# Table of mean nearest-neighbour distance, surface energy and band gap for films with (11-20) faces

For 12 films with (11-20) faces, the table gives the mean nearest-neighbour distance, surface energy and band gap as we calculate them with r2SCAN, using the unnamed plane-wave code.

```
crystal,crystal structure,film,mean nearest-neighbour distance (Å),surface energy (J/m²),band gap (eV)
LiAlO2(11-20),R-3m,5.6 Å,1.8368,2.2,4.224
MoSiC2(11-20),P3m1,7.8 Å,1.8885,2.0,0.000
Al3GaO6(11-20),R-3,9.8 Å,1.7987,1.7,4.130
ScInN2(11-20),P3m1,7.1 Å,2.0598,1.6,1.622
MgO(11-20),wurtzite,9.9 Å,1.9341,1.6,3.791
Si9Pb(11-20),R3m,7.9 Å,2.3576,1.3,0.000
CdCN2(11-20),R-3m,8.8 Å,1.4880,0.6,2.531
ZnSnSbAs(11-20),R3m,6.4 Å,2.5570,0.6,0.000
GaIn2As3(11-20),P3m1,8.5 Å,2.5304,0.6,1.281
AlInBiAs(11-20),R3m,6.7 Å,2.5667,0.5,0.434
CsCd4As3(11-20),R-3m,9.0 Å,2.7809,0.4,0.596
CsIBr2(11-20),R-3m,12.8 Å,2.9781,0.1,2.142
```

In most cases, a larger mean nearest-neighbour distance goes with a lower surface energy. ScInN2(11-20) and CdCN2(11-20) go against this tendency: ScInN2(11-20) has the larger mean nearest-neighbour distance (2.0598 Å against 1.4880 Å), yet its surface energy is higher, 1.6 J/m² against 0.6 J/m².